Films that contain sulfur: electron affinity, ionisation energy and minimum direct gap from calculation

For 6 films that contain sulfur, the electron affinity, ionisation energy and minimum direct gap were calculated with optB86b-vdW in VASP, and the table gathers the results. Before these calculations, the crystal structures were relaxed with PBE.

```
crystal         crystal structure    film  electron affinity (eV)  ionisation energy (eV)  minimum direct gap (eV)
La2SO2(11-20)               P-3m1  10.2 Å                   2.071                     4.3                     2.37
Pb5TeS4(11-20)               R-3m   4.3 Å                   3.372                     5.0                     1.59
SnPb2S3(010)               P2_1/m   8.4 Å                   3.465                     4.8                     1.46
Cd2SeS(11-20)                R-3m   4.0 Å                   4.525                     5.5                     0.97
Sn2PbS3(10-10)              P-3m1  14.5 Å                   4.226                     5.0                     0.75
Nb2S5(100)                     C2  19.5 Å                   5.756                     6.4                     0.74
```

Crystals with a larger electron affinity tend to have a higher ionisation energy as well. SnPb2S3(010) and Pb5TeS4(11-20) do not fit the pattern. The electron affinity of SnPb2S3(010), 3.465 eV, is larger than that of Pb5TeS4(11-20), 3.372 eV, but its ionisation energy is lower: 4.8 eV versus 5.0 eV. The highest ionisation energy in the table belongs to Nb2S5(100), at 6.4 eV, and the lowest ionisation energy to La2SO2(11-20), at 4.3 eV.